This table holds calculated mean nearest-neighbour distance and effective electron mass for 7 sheets that contain sulfur. I ran the calculations in SIESTA 5.4.2 at the vdW-DF-C09 level.

| crystal | form | mean nearest-neighbour distance (Å) | electron mass (mₑ) |
|---|---|---|---|
| GeS | 2 layers | 2.4535 | 1.86 |
| TiSeS | single layer | 2.4500 | 0.83 |
| MoSeS | single layer | 2.4574 | 0.63 |
| InS | single layer | 2.5447 | 0.24 |
| In4SeS3 | single layer | 2.5640 | 0.23 |
| In2SeS | single layer | 2.5813 | 0.21 |
| In4Se3S | single layer | 2.6269 | 0.20 |

In most pairs of crystals, the one with the larger effective electron mass has the smaller mean nearest-neighbour distance. The tendency does not hold for GeS and TiSeS. The effective electron mass of GeS is larger (1.86 mₑ against 0.83 mₑ), but its mean nearest-neighbour distance (2.4535 Å) is larger than that of TiSeS (2.4500 Å).